Calculations with vdW-DF-cx in SIESTA 5.4.2 supply the work function and density of states near the Fermi level of 10 films that contain titanium, and the table collects the results. It should be kept in mind that the geometries come from a prior relaxation with PBEsol.

| crystal | crystal structure | film | work function (eV) | DOS within 0.2 eV of the Fermi level (states/eV per atom) |
|---|---|---|---|---|
| TiAlCo2(110) | P4/mmm | 6.2 Å | 4.4 | 0.58 |
| TiTaSi4(100) | Amm2 | 7.1 Å | 4.5 | 0.45 |
| TiSiGe(001) | – | 9 Å, Ge at the surface | 3.7 | 0.80 |
| Ti2Pd3Pt3(111) | – | 9 Å, Pd at the surface | 5.0 | 0.65 |
| Ti2Pt3Ir3(111) | – | 9 Å, Ir at the surface | 5.1 | 0.86 |
| Ti2PdSi2Ge(001) | – | 9 Å, Pd at the surface | 4.2 | 0.64 |
| TiPdGe(10-10) | P-62m | 15.1 Å | 4.3 | 0.72 |
| HfTiSi2(010) | Pmc2_1 | 10.2 Å | 3.7 | 0.68 |
| Ti2Si2GeC(001) | – | 9 Å, C at the surface | 4.0 | 0.44 |
| Ti2SeS(11-20) | P-6m2 | 11.5 Å | 3.6 | 0.76 |

No clear trend emerges when the density of states near the Fermi level is set against the work function for the crystals listed here. Ti2Pt3Ir3(111) stands out with a density of states near the Fermi level of 0.86 states/eV per atom, the highest in the table, while the density of states near the Fermi level of Ti2Si2GeC(001), at 0.44 states/eV per atom, is the lowest.